A computational survey of density, maximum atomic spin moment and effective electron mass in crystals that contain manganese

For 9 crystals that contain manganese, the density, maximum atomic spin moment and effective electron mass were determined by calculation. The method was HSE06 and the code was the unnamed code.

| crystal | structure | density (g/cm³) | max. spin moment of an atom (μB) | electron mass (mₑ) |
|---|---|---|---|---|
| SrMnTeO6 | P312 | 5.04 | 2.75 | 2.11 |
| SrMnWO6 | P312 | 5.87 | 2.75 | 2.45 |
| MgMnW2O8 | P2 | 7.06 | 4.37 | 1.93 |
| KMnAgCl6 | P312 | 2.63 | 3.27 | 4.61 |
| MnCoF6 | R-3 | 3.73 | 2.73 | 2.16 |
| MnWO4 | P2/c | 7.22 | 4.40 | 2.09 |
| MnNiF6 | R-3 | 3.88 | 2.70 | 2.26 |
| MgMnW2O8 | P-1 | 7.06 | 4.37 | 2.01 |
| SrMnSO6 | P312 | 4.31 | 2.71 | 1.23 |

On the whole, the data show a positive tendency, with a higher density mostly found alongside a larger maximum atomic spin moment. One exception is KMnAgCl6 relative to SrMnSO6. The maximum atomic spin moment is 3.27 μB for KMnAgCl6 and 2.71 μB for SrMnSO6, but the density of KMnAgCl6, 2.63 g/cm³, is lower than the 4.31 g/cm³ of SrMnSO6.